# Poisson's ratio, Debye temperature and elastic constant C11 of crystals of space group P3m1 that contain sulfur from calculation

The Poisson's ratio, Debye temperature and elastic constant C11 in this table belong to 8 crystals of space group P3m1 that contain sulfur and result from calculations with SevenNet-l3i5 in SevenNet 0.13.0.

| crystal | Poisson's ratio | elastic Debye temperature (K) | C11 (GPa) |
|---|---|---|---|
| Zn4SeS3 | 0.32 | 301.6 | 103.1 |
| MgZn2SeS2 | 0.34 | 284.0 | 96.4 |
| MgZnCdS3 | 0.35 | 270.7 | 86.6 |
| ZnCuS2 | 0.38 | 268.0 | 101.7 |
| Zn3TeSeS | 0.34 | 221.8 | 74.0 |
| MgCd5Se3S3 | 0.36 | 202.8 | 70.6 |
| Cd2Hg2SeS3 | 0.37 | 171.5 | 69.8 |
| CdHgTeS | 0.37 | 137.8 | 50.9 |

You can see a tendency for the elastic constant C11 to be higher where the Debye temperature is higher. MgZn2SeS2 does not fit this tendency: its Debye temperature is higher than that of ZnCuS2 (284.0 K against 268.0 K), yet its elastic constant C11 is lower, 96.4 GPa against 101.7 GPa. Zn4SeS3 has the highest elastic constant C11 in the table, 103.1 GPa, and CdHgTeS has the lowest, 50.9 GPa.